### A table of minimum direct gap and lattice thermal conductivity at 300 K for crystals that contain tellurium

Each row of the table below is one of 8 crystals that contain tellurium. The columns give the minimum direct gap and lattice thermal conductivity at 300 K, which we calculated with r2SCAN in the unnamed plane-wave code.

```
crystal      structure  minimum direct gap (eV)  lattice thermal conductivity at 300 K (W/(m K))
Cd4Te2SeS         P3m1                      0.6                                              3.5
Cd5Te2Se3          R3m                      0.6                                              4.2
CdAg2SiTe4       I-42m                      0.6                                              1.1
Zn2CdHgTe4         R3m                      0.6                                              1.8
ZnCd5Te4Se2       P3m1                      0.8                                              3.8
ZnCd2Te3          P3m1                      1.2                                              4.5
BeCdTeSe          Pmm2                      1.5                                              8.6
MgZn2Te3        Cmc2_1                      2.1                                              9.5
```

When we sorted the crystals by lattice thermal conductivity at 300 K, the minimum direct gap mostly rose along with it: where the lattice thermal conductivity at 300 K was higher, the minimum direct gap was usually larger too. The trend breaks for Cd5Te2Se3 and ZnCd5Te4Se2. Although the lattice thermal conductivity at 300 K of Cd5Te2Se3 is higher (4.2 W/(m K), compared with 3.8 W/(m K) for ZnCd5Te4Se2), the minimum direct gap of Cd5Te2Se3 is smaller (0.6 eV, compared with 0.8 eV).